Comparing distance to the site's neighbours and change in volume per atom across point defects in crystals that contain platinum

The distance to the site's neighbours and change in volume per atom shown below were not measured but calculated, with r2SCAN+D3(BJ) in the unnamed plane-wave code, for 18 point defects in crystals that contain platinum.

```
crystal     crystal structure                                                                defect  mean distance to neighbours (Å)  change in volume (%)
VPt3S8                  P-3m1                                            Rh-doped, cell of 36 atoms                           2.3555                 -2.88
TiPt2SnSe8               P3m1                                            Ga-doped, cell of 48 atoms                           2.5952                 -2.48
PtS2                CdI2 type                                                                 25% V                           2.3952                 -1.86
PtTeSe                   P3m1                                                               16.7% P                           2.4479                 -1.75
Hf2PtS6                 P-3m1                                             P-doped, cell of 36 atoms                           2.5403                 -1.62
Pt5Te2Se8                P3m1                                            As-doped, cell of 45 atoms                           2.5059                 -0.76
PtTeS                   P-3m1                                            Sb-doped, cell of 24 atoms                           2.6611                 -0.62
TiNb2PtS8                P3m1                                             W-doped, cell of 48 atoms                           2.4411                 -0.44
Pt2TeSe2S                P3m1                                                              11.1% Cl                           2.5521                  0.00
PtSnS4                  P-3m1                      11.1% In, +2% biaxial strain in the (0001) plane                           2.6208                  0.08
PtSnSe2S2                Imm2                                                              6.25% Cl                           2.6314                  0.09
Pt4Te7S                  P3m1                                            Bi-doped, cell of 36 atoms                           2.7581                  0.29
Pt3SnSe6S2               P3m1                                                              16.7% Cl                           2.6046                  0.33
PdPt5Se12                C2/m                                            Br-doped, cell of 36 atoms                           2.7091                  0.48
TiPt3Se7S                  Pm                                            Te-doped, cell of 24 atoms                           2.6132                  1.01
Zr3PtTe4S4                 Pm                                            Br-doped, cell of 24 atoms                           2.9923                  1.47
Al4CuPt                  R-3m                                            Cd-doped, cell of 24 atoms                           2.6200                  1.73
PtSnSeS3                 P3m1  Bi-doped, −0.8% biaxial strain in the (0001) plane, cell of 24 atoms                           2.9880                  2.18
```

The change in volume per atom and the distance to the site's neighbours generally go up together here: where the change in volume per atom is larger, the distance to the site's neighbours is usually larger too. The comparison of W-doped TiNb2PtS8 with Ga-doped TiPt2SnSe8 goes against the trend. Although W-doped TiNb2PtS8 has the larger change in volume per atom of the two, -0.44 % rather than -2.48 %, its distance to the site's neighbours is smaller: 2.4411 Å against 2.5952 Å.

Another case worth looking at is Pt3SnSe6S2 with 16.7% Cl, whose change in volume per atom of 0.33 % is larger than the -0.62 % of Sb-doped PtTeS, while its distance to the site's neighbours of 2.6046 Å is nevertheless smaller than the 2.6611 Å we find for Sb-doped PtTeS. If we sort the table by change in volume per atom, Bi-doped PtSnSeS3 comes out on top with 2.18 %, and Rh-doped VPt3S8 sits at the bottom with -2.88 %.